### Calculated mean nearest-neighbour distance, density of states near the Fermi level, work function and surface energy of films that contain platinum

For 11 films that contain platinum, mean nearest-neighbour distance, density of states near the Fermi level, work function and surface energy were computed at the PBE level using the unnamed plane-wave code and are summarized in the table.

```
crystal	crystal structure	film	mean nearest-neighbour distance (Å)	DOS within 0.2 eV of the Fermi level (states/eV per atom)	work function (eV)	surface energy (J/m²)
Y2ZnPt(110)	P4/mmm	10.1 Å	2.92	0.81	3.35	1.039
PtSn3Te8(10-10)	P-3m1	11.1 Å	2.87	0.62	4.89	0.291
Pt3W(100)	I4/mmm	9.8 Å	2.69	0.78	5.31	2.314
Mg2PdPt(010)	C2/m	6.0 Å	2.66	0.40	3.84	1.031
PtSb2(10-10)	P-3m1	10.4 Å	2.65	0.45	4.43	0.621
Li2Ga4PtRh(10-10)	R-3m	3.8 Å	2.54	0.56	3.65	0.926
Cu3AgPt(11-20)	R3m	5.5 Å	2.52	0.44	4.48	1.399
Al3Cu4AgPt2(010)	Cm	6.3 Å	2.51	0.45	4.54	1.189
Al3NiPt(11-20)	P3m1	6.2 Å	2.47	0.40	4.61	1.487
NiPtGe2(010)	Pmn2_1	16.7 Å	2.44	0.42	4.63	1.484
CoPtSi4(11-20)	R-3m	3.9 Å	2.30	0.43	4.72	1.327
```

Crystals with a larger mean nearest-neighbour distance tend to have a higher density of states near the Fermi level. For Mg2PdPt(010) and Al3Cu4AgPt2(010) the trend does not hold: Mg2PdPt(010) has the larger mean nearest-neighbour distance (2.66 Å, 2.51 Å for Al3Cu4AgPt2(010)), and its density of states near the Fermi level of 0.40 states/eV per atom is lower than the 0.45 states/eV per atom of Al3Cu4AgPt2(010). Al3NiPt(11-20) and CoPtSi4(11-20) also depart from the trend. Al3NiPt(11-20) has the larger mean nearest-neighbour distance (2.47 Å against 2.30 Å), but its density of states near the Fermi level is lower than that of CoPtSi4(11-20) (0.40 states/eV per atom against 0.43 states/eV per atom).